Listed here are the Young's modulus, maximum zone-centre phonon frequency without LO shift, transverse speed of sound and longitudinal speed of sound of 14 crystals of three elements. Each value was computed with MACE-MPA-0 in MACE 0.3.16.

| crystal | Young's modulus (GPa) | max. phonon at Γ, no LO shift (cm⁻¹) | transverse speed of sound (km/s) | longitudinal speed of sound (km/s) |
|---|---|---|---|---|
| In3Ag3Sb2 (Pmm2) | 25 | 147 | 1.126 | 2.7 |
| Mg2Hg3Te5 (Imm2) | 37 | 229 | 1.524 | 3.0 |
| CuAg2Sn (I-4m2) | 38 | 144 | 1.207 | 3.1 |
| In5SbAs4 (R3m) | 50 | 208 | 1.873 | 3.7 |
| Ba2CdO3 (Pnma) | 79 | 407 | 2.181 | 4.2 |
| Ga2CS (R3m) | 105 | 457 | 2.942 | 5.2 |
| Y3MgO (Pm-3m) | 105 | 328 | 3.056 | 5.4 |
| SnPb3O6 (R-3) | 125 | 616 | 2.304 | 4.1 |
| Zr3MoN2 (Imm2) | 189 | 471 | 3.151 | 6.1 |
| GaFe2P (P2_1) | 190 | 328 | 3.124 | 5.6 |
| Pt7IrSi8 (Pm) | 193 | 384 | 2.424 | 4.9 |
| MgNb2O6 (Cmmm) | 193 | 830 | 3.991 | 7.4 |
| YTaO4 (P2_1) | 198 | 761 | 3.195 | 5.9 |
| Nb3Mo3C4 (P4mm) | 345 | 673 | 3.981 | 7.8 |

Where the transverse speed of sound is higher, the Young's modulus is mostly higher as well. This does not hold for Zr3MoN2 and Pt7IrSi8. Zr3MoN2 has the higher transverse speed of sound of the two, 3.151 km/s against 2.424 km/s. Its Young's modulus of 189 GPa is lower than the 193 GPa of Pt7IrSi8.